Crystals of space group Pmn2_1: density, volume per atom and formation energy

I ran LDA calculations in SIESTA for 9 crystals of space group Pmn2_1. The table gives their density, volume per atom and formation energy. Mean atomic mass needs no calculation here. The formula alone gives it.

```
crystal    mean atomic mass (u)  density (g/cm³)  volume per atom (Å³)  formation energy (eV/atom)
NbBiTe3Se                   127            7.261                29.108                       -0.26
WSnSe4                      103            7.324                23.369                       -0.28
TiNiSiGe                     52            6.529                13.180                       -0.48
CoPtSiGe                     89           10.819                13.611                       -0.49
Cu2ZnSnS4                    55            4.809                18.966                       -0.59
CoNiSi2                      43            6.349                11.363                       -0.63
NiPtSi2                      77            9.733                13.220                       -0.64
WMoS4                        68            6.598                17.115                       -0.97
WSnO5                        55            6.541                13.873                       -2.14
```

Crystals with a higher density mostly have a higher mean atomic mass as well. It is a tendency, not a strict rule. Against this, CoPtSiGe has a higher density than NbBiTe3Se (10.819 g/cm³ against 7.261 g/cm³). Its mean atomic mass, 89 u, is lower than that of NbBiTe3Se, 127 u.

The lower density of NbBiTe3Se comes from how much room its atoms take. Its volume per atom is 29.108 Å³, compared with 13.611 Å³ for CoPtSiGe. This holds even though its atoms are heavier. Density is mean atomic mass divided by volume per atom, and here the volume ratio is larger than the mass ratio. For density, CoPtSiGe is at the top with 10.819 g/cm³. Cu2ZnSnS4 is at the bottom with 4.809 g/cm³.